# Lattice parameter a and density of crystals of space group P3m1 that contain nitrogen

For each of 11 crystals of space group P3m1 that contain nitrogen, we calculated the lattice parameter a and density with PBE, using ABINIT 10.8.3. As is usual for PBE, the calculated volumes tend to be slightly too large, and the densities correspondingly slightly too low.

| crystal | a (Å) | density (g/cm³) |
|---|---|---|
| Al2PN | 3.488 | 2.7 |
| In2PN | 3.881 | 5.4 |
| Ga2PN | 3.555 | 4.7 |
| ScAl2N3 | 3.218 | 3.3 |
| Zr2VCN2 | 3.197 | 6.7 |
| YScAlN3 | 3.207 | 4.9 |
| HgSiAsN | 3.753 | 6.8 |
| Ga2BiN3 | 3.337 | 7.5 |
| Hf2TiCN2 | 3.191 | 10.8 |
| B2PN | 2.896 | 3.1 |
| Al3P2N | 3.635 | 2.5 |

Across the table, the density does not follow the lattice parameter a in any obvious way. Of all the crystals in the table, In2PN has the largest lattice parameter a (3.881 Å) and B2PN has the smallest lattice parameter a (2.896 Å).